Calculated effective electron mass, minimum optical phonon frequency and effective hole mass of crystals of three elements

This page collects calculated effective electron mass, minimum optical phonon frequency and effective hole mass for 9 crystals of three elements. The calculations used r2SCAN as implemented in the unnamed code.

| crystal | electron mass (mₑ) | min. optical phonon at Γ (cm⁻¹) | hole mass (mₑ) |
|---|---|---|---|
| Sc2Si2O7 (C2/m) | 2.0 | 139 | 3.109 |
| Sc5InN6 (P-3m1) | 0.4 | 93 | 0.399 |
| HfGeS4 (I4_1/a) | 0.3 | 85 | 0.631 |
| HfGeO4 (I4_1md) | 0.4 | 69 | 1.754 |
| GaInS3 (R3c) | 0.1 | 63 | 0.655 |
| MgZn5S6 (Pmm2) | 0.2 | 56 | 0.452 |
| VAg3O4 (C2/c) | 1.5 | 39 | 1.261 |
| ZnPbSe2 (Pmn2_1) | 0.5 | 26 | 0.708 |
| BaSnS2 (P2_1/c) | 0.7 | 25 | 0.510 |

The highest minimum optical phonon frequency in the table belongs to Sc2Si2O7 (139 cm⁻¹), the lowest to BaSnS2 (25 cm⁻¹). We see no clear link between the minimum optical phonon frequency and the effective hole mass among these crystals.